The table lists the change in volume per atom and distance to the site's neighbours of 12 point defects in crystals that contain silicon, calculated with PET-OMAD-S in UPET.

| crystal | crystal structure | defect | change in volume (%) | mean distance to neighbours (Å) |
|---|---|---|---|---|
| LaTi3Si4 | Pm | 12.5% Sb | 2.70 | 2.829 |
| Si3Ge5Sn2 | R3m | Sb-doped, cell of 30 atoms | 1.94 | 2.697 |
| NbSi2 | P6_422 | 16.7% As | 1.76 | 2.871 |
| Si2Ge2SnC | Cm | 25% Bi | 1.51 | 2.355 |
| TiTaSi2 | P-6m2 | 11.1% Zr | 1.17 | 2.838 |
| ZrTiSi2 | Pmn2_1 | Al-doped, cell of 32 atoms | 0.76 | 2.681 |
| TiNbSi4 | Amm2 | 5% Ge | 0.58 | 2.617 |
| Si5Sn3 | R3m | 20% P | −0.16 | 2.513 |
| NiPdSi2 | Pmc2_1 | 25% Li | −0.60 | 2.601 |
| Si3As4 | P-43m | P-doped, cell of 28 atoms | −0.90 | 2.285 |
| SiSn | I-4m2 | 16.7% Ga | −3.90 | 2.518 |
| Si2Ge3 | Cm | 25% B | −8.60 | 2.103 |

Among these crystals, the distance to the site's neighbours is largest for NbSi2 with 16.7% As (2.871 Å) and smallest for Si2Ge3 with 25% B (2.103 Å). The change in volume per atom and the distance to the site's neighbours tend to rise together: a larger change in volume per atom usually goes with a larger distance to the site's neighbours. The tendency does not hold for Si2Ge2SnC with 25% Bi and TiNbSi4 with 5% Ge. Although the change in volume per atom of Si2Ge2SnC with 25% Bi is larger (1.51 % against 0.58 %), its distance to the site's neighbours is smaller (2.355 Å against 2.617 Å). LaTi3Si4 with 12.5% Sb and NbSi2 with 16.7% As form another exception: LaTi3Si4 with 12.5% Sb has the larger change in volume per atom (2.70 % against 1.76 %), but its distance to the site's neighbours of 2.829 Å is smaller than the 2.871 Å of NbSi2 with 16.7% As. On average, the distance to the site's neighbours is 2.385 Å for the 3 crystals that contain germanium and 2.639 Å for the rest.